## Crystals that contain selenium compared by mean nearest-neighbour distance and band gap

VASP calculations with vdW-DF-cx gave the mean nearest-neighbour distance and band gap of the 9 crystals that contain selenium in the table.

| crystal | structure | mean nearest-neighbour distance (Å) | band gap (eV) |
|---|---|---|---|
| GaInSe2 | P4/mmm | 2.828 | 0.0 |
| SiSe2 | CdI2 type | 2.476 | 0.3 |
| InSbSe3 | R3m | 2.771 | 0.4 |
| MgSe | wurtzite | 2.578 | 2.6 |
| GeSb2Se4 | R3m | 2.782 | 0.2 |
| Mg2SeS | R-3m | 2.650 | 2.1 |
| WSeS | P-6m2 | 2.474 | 0.9 |
| AlWSe4 | Cmmm | 2.486 | 0.0 |
| NbWSe4 | P-6m2 | 2.566 | 0.0 |

No pattern connecting mean nearest-neighbour distance and band gap emerges from this table. The largest mean nearest-neighbour distance belongs to GaInSe2, at 2.828 Å, and the smallest mean nearest-neighbour distance to WSeS, at 2.474 Å. With almost equal mean nearest-neighbour distances, 2.578 Å for MgSe and 2.566 Å for NbWSe4, the two crystals still differ clearly in band gap: 2.6 eV against 0.0 eV.